**Layer spacing and density of states near the Fermi level of sheets that contain titanium**

We list 7 sheets that contain titanium in the table below. Each row shows the layer spacing and density of states near the Fermi level of one crystal. These values were computed with LDA in CP2K 2026.2.

| crystal | form | layer spacing (Å) | DOS within 0.2 eV of the Fermi level (states/eV per atom) |
|---|---|---|---|
| TiS2 | 4 layers | 5.4594 | 0.206 |
| TiSeS | 3 layers | 5.7207 | 0.248 |
| TiSnSe2S2 | 2 layers | 5.7994 | 0.247 |
| TiTeSe | 2 layers | 6.2651 | 0.402 |
| TiTe2 | 3 layers | 6.4812 | 0.473 |
| ZrTiBr2 | parallel, Br over Ti | 9.2077 | 0.590 |
| ZrTiTe2N | 2 layers | 9.9622 | 0.389 |

ZrTiTe2N has the largest layer spacing in the table, at 9.9622 Å. TiS2 has the smallest, at 5.4594 Å. Crystals with a larger layer spacing mostly have a higher density of states near the Fermi level as well. ZrTiTe2N and TiTe2 go against this tendency. The layer spacing of ZrTiTe2N is larger, at 9.9622 Å against 6.4812 Å. Yet its density of states near the Fermi level is lower, at 0.389 states/eV per atom against 0.473 states/eV per atom. The mean layer spacing is 5.6598 Å for the 3 crystals that contain sulfur. It is 7.9790 Å for all other crystals.